The table below lists the density of states near the Fermi level, maximum atomic spin moment and degree of spin polarisation near the Fermi level of 7 crystals of space group I4/mmm that contain arsenic, all calculated with r2SCAN in VASP. Before these calculations, the structures were relaxed using a different method, PBEsol.

```
crystal   DOS within 0.2 eV of the Fermi level (states/eV per atom)  max. spin moment of an atom (μB)  degree of spin polarisation (%)
LaCo2As2                                                       0.47                              0.98                             1.02
CaCo2As2                                                       0.46                              0.81                            14.59
BaMn2As2                                                       0.56                              2.41                            19.62
SrCo2As2                                                       0.56                              0.63                            21.48
EuRh2As2                                                       0.72                              6.47                            22.75
KFe2As2                                                        0.60                              1.38                            25.86
CsFe2As2                                                       0.59                              1.40                            33.44
```

Of the crystals in the table, EuRh2As2 has the highest density of states near the Fermi level (0.72 states/eV per atom) and CaCo2As2 has the lowest density of states near the Fermi level (0.46 states/eV per atom). There is a general tendency for the degree of spin polarisation near the Fermi level to be higher where the density of states near the Fermi level is higher.

One exception concerns EuRh2As2 and CsFe2As2. The density of states near the Fermi level is higher for EuRh2As2 (0.72 states/eV per atom) than for CsFe2As2 (0.59 states/eV per atom), while the degree of spin polarisation near the Fermi level of EuRh2As2, at 22.75 %, is lower than that of CsFe2As2, at 33.44 %. For the 3 crystals that contain cobalt, the average density of states near the Fermi level comes to 0.50 states/eV per atom, against 0.62 states/eV per atom for the remaining crystals.